For this table I ran Quantum ESPRESSO with LDA on 11 crystals that contain niobium and took their density of states near the Fermi level, mean nearest-neighbour distance and formation energy from the output. Keep in mind that the mean atomic mass is not a computed result. It is fixed by the composition.

| crystal | structure | DOS within 0.2 eV of the Fermi level (states/eV per atom) | mean atomic mass (u) | mean nearest-neighbour distance (Å) | formation energy (eV/atom) |
|---|---|---|---|---|---|
| NbAu3 | P4/mmm | 0.5 | 171 | 2.842 | -0.154 |
| HfNb2CN2 | P3m1 | 0.4 | 67 | 2.199 | -1.373 |
| ZrNbC | R3m | 0.7 | 65 | 2.192 | -0.560 |
| NbS | rock salt | 0.9 | 62 | 2.482 | -0.754 |
| NbS | WC type | 0.6 | 62 | 2.486 | -1.217 |
| NbS | I4_1md | 0.5 | 62 | 2.477 | -1.229 |
| Nb4VN5 | P-6m2 | 0.1 | 49 | 2.162 | -1.543 |
| Zr2TiNbN4 | P-6m2 | 0.4 | 47 | 2.174 | -1.948 |
| Sr2NbMoO6 | P4/mmm | 0.2 | 46 | 2.126 | -3.049 |
| NbO2 | P4_2/mnm | 0.5 | 42 | 2.000 | -2.914 |
| TiNbV2N4 | P3m1 | 0.4 | 37 | 1.970 | -1.554 |

The spread in mean nearest-neighbour distance is set by NbAu3, at 2.842 Å, and TiNbV2N4, at 1.970 Å. As far as I can see, mean nearest-neighbour distance and mean atomic mass tend to rise together here. NbS (WC type) and HfNb2CN2 don't fit the trend. Although NbS (WC type) has the larger mean nearest-neighbour distance (2.486 Å versus 2.199 Å), its mean atomic mass is lower: 62 u against 67 u. NbS (rock salt) is another exception: its mean nearest-neighbour distance is larger than that of ZrNbC (2.482 Å against 2.192 Å), yet its mean atomic mass is lower (62 u against 65 u).